**Comparison of crystals that contain tin by mean nearest-neighbour distances**

We calculate mean nearest-neighbour distances for 14 crystals that contain tin with PBEsol, using VASP 6.6.1, and list them below. Unlike the other values, the mean atomic mass follows directly from the formula.

```json
[
  {"crystal": "Sn2TeS", "structure": "P4/mmm", "mean nearest-neighbour distance (Å)": 3.026, "mean atomic mass (u)": 99.27},
  {"crystal": "CaSn3Se3S", "structure": "Pm-3m", "mean nearest-neighbour distance (Å)": 2.945, "mean atomic mass (u)": 83.15},
  {"crystal": "MgSnPb3S5", "structure": "I4mm", "mean nearest-neighbour distance (Å)": 2.697, "mean atomic mass (u)": 92.49},
  {"crystal": "CdSn4S5", "structure": "I-4m2", "mean nearest-neighbour distance (Å)": 2.689, "mean atomic mass (u)": 74.75},
  {"crystal": "Nb2SnS", "structure": "Imm2", "mean nearest-neighbour distance (Å)": 2.559, "mean atomic mass (u)": 84.15},
  {"crystal": "SiGe3Sn2", "structure": "P3m1", "mean nearest-neighbour distance (Å)": 2.524, "mean atomic mass (u)": 80.57},
  {"crystal": "Zn4Sn4Sb2AsP5", "structure": "P1", "mean nearest-neighbour distance (Å)": 2.438, "mean atomic mass (u)": 75.60},
  {"crystal": "Al2Ni7Sn2", "structure": "P-6m2", "mean nearest-neighbour distance (Å)": 2.394, "mean atomic mass (u)": 63.84},
  {"crystal": "TiSnSeO2", "structure": "Pmm2", "mean nearest-neighbour distance (Å)": 2.124, "mean atomic mass (u)": 55.51},
  {"crystal": "Si9SnC2", "structure": "Cm", "mean nearest-neighbour distance (Å)": 2.086, "mean atomic mass (u)": 32.96},
  {"crystal": "Si3SnO8", "structure": "Immm", "mean nearest-neighbour distance (Å)": 1.790, "mean atomic mass (u)": 27.58},
  {"crystal": "SiGeSn2O8", "structure": "P1", "mean nearest-neighbour distance (Å)": 1.785, "mean atomic mass (u)": 38.84},
  {"crystal": "SnSiO4", "structure": "I4_1/a", "mean nearest-neighbour distance (Å)": 1.736, "mean atomic mass (u)": 35.13},
  {"crystal": "ZnSi2SnO7", "structure": "C2", "mean nearest-neighbour distance (Å)": 1.704, "mean atomic mass (u)": 32.02}
]
```

As a rule, where the mean atomic mass is higher, the mean nearest-neighbour distance is larger too. Exceptions exist, among them SiGe3Sn2 and CdSn4S5. The mean atomic mass of SiGe3Sn2 is higher (80.57 u versus 74.75 u), while its mean nearest-neighbour distance is smaller (2.524 Å versus 2.689 Å). At the top in mean nearest-neighbour distance stands Sn2TeS with 3.026 Å, at the bottom ZnSi2SnO7 with 1.704 Å.